# Table of band gap and effective hole mass for crystals that contain arsenic

This log entry collects the band gap and effective hole mass of 10 crystals that contain arsenic, calculated at the LDA level in SIESTA 5.4.2. Structures were relaxed beforehand with PBEsol. Unlike the other columns, the mean atomic mass was not obtained from the calculations. It follows from the formula.

| crystal | band gap (eV) | hole mass (mₑ) | mean atomic mass (u) |
|---|---|---|---|
| Li6AsPO8 (P23) | 4.33 | 1.88 | 17.22 |
| Ca2MgAs2H4O10 (P-1) | 3.80 | 3.21 | 22.02 |
| Na6AsPO8 (P23) | 3.21 | 4.55 | 23.24 |
| Al5As4P (I-4m2) | 1.38 | 0.25 | 46.56 |
| AlB3As4 (P-43m) | 0.98 | 0.23 | 44.89 |
| BaMg2SbAs (C2/m) | 0.98 | 0.24 | 76.52 |
| Al3Ga2SbAs4 (I-4m2) | 0.84 | 0.15 | 64.18 |
| Ga2In3AsP4 (Imm2) | 0.54 | 0.12 | 68.27 |
| Sr5As3H (P6_3/mcm) | 0.53 | 0.19 | 73.76 |
| Ba5As3H (P6_3/mcm) | 0.46 | 0.20 | 101.38 |

At the top of the range sits Na6AsPO8, with an effective hole mass of 4.55 mₑ. Ga2In3AsP4 is at the bottom with 0.12 mₑ. Crystals with a larger band gap tend to have a larger effective hole mass as well, though not in every case. Compared with Na6AsPO8, Li6AsPO8 has a larger band gap, 4.33 eV against 3.21 eV, and nevertheless a smaller effective hole mass, 1.88 mₑ against 4.55 mₑ. Averaged over the 3 crystals that contain oxygen, the effective hole mass is 3.21 mₑ. The remaining crystals average 0.20 mₑ. Band gaps from LDA typically fall short of measured values.